Below are maximum atomic spin moment, change in volume per atom, distance to the site's neighbours and gap between filled and empty levels for 8 point defects in crystals that contain oxygen. Every value comes from PBEsol calculations done in Quantum ESPRESSO.

```
crystal   crystal structure                      defect  max. spin moment of an atom (μB)  change in volume (%)  mean distance to neighbours (Å)  gap between filled and empty levels (eV)
CrBO3                  R-3c   H-doped, cell of 40 atoms                               2.7                   0.9                             1.28                                      0.07
SiO2                 P3_221                    16.7% Ga                               0.2                   3.4                             1.83                                      0.03
Sr2NiWO6               I4/m                     16.7% N                               0.8                  -3.0                             1.84                                      0.00
Mn3Zn2O8             P6_3mc  Al-doped, cell of 26 atoms                               2.3                  -2.6                             1.93                                      0.00
HfSn3O8                C222                     4.17% N                               0.7                   0.6                             2.11                                      1.07
Sc2Si2O7               C2/m                      25% Mg                               0.2                   0.1                             2.13                                      0.00
GeO2                 P3_221                    16.7% Bi                               0.3                   6.6                             2.14                                      0.24
ZrO2               P4_2/nmc  Bi-doped, cell of 24 atoms                               0.1                   3.2                             2.21                                      0.15
```

There is a general tendency for a larger change in volume per atom to come with a larger gap between filled and empty levels. Compared with HfSn3O8 with 4.17% N, SiO2 with 16.7% Ga has a larger change in volume per atom, 3.4 % against 0.6 %, and nevertheless a smaller gap between filled and empty levels, 0.03 eV against 1.07 eV.